Results for crystals that contain chromium: formation energy and mean nearest-neighbour distance

The table lists the formation energy and mean nearest-neighbour distance of 8 crystals that contain chromium, as calculated with PBEsol in CP2K. It is not shown by these calculations whether all of the crystals can be made. Some are known only on paper.

```
crystal     structure  formation energy (eV/atom)  mean nearest-neighbour distance (Å)
LiCrRu2       Heusler                       0.142                                2.500
TaNbCr2C2        P3m1                      -0.311                                2.033
ZrCrO5             Pm                      -2.206                                1.801
Cr2AlC       P6_3/mmc                      -0.220                                2.119
HfNbCr2Mo4     P4/mmm                       0.056                                2.684
CrWMo2O12        Imm2                      -1.856                                1.760
TiCrCN             Cm                      -0.911                                2.059
Cr2SeS           P3m1                      -0.213                                2.381
```

Crystals with a larger mean nearest-neighbour distance mostly have a higher formation energy as well. Not all crystals follow this pattern. For ZrCrO5, the mean nearest-neighbour distance is 1.801 Å and thus larger than the 1.760 Å of CrWMo2O12, while the formation energy of ZrCrO5 (-2.206 eV/atom) is lower than that of CrWMo2O12 (-1.856 eV/atom). The formation energy ranges from -2.206 eV/atom for ZrCrO5 to 0.142 eV/atom for LiCrRu2.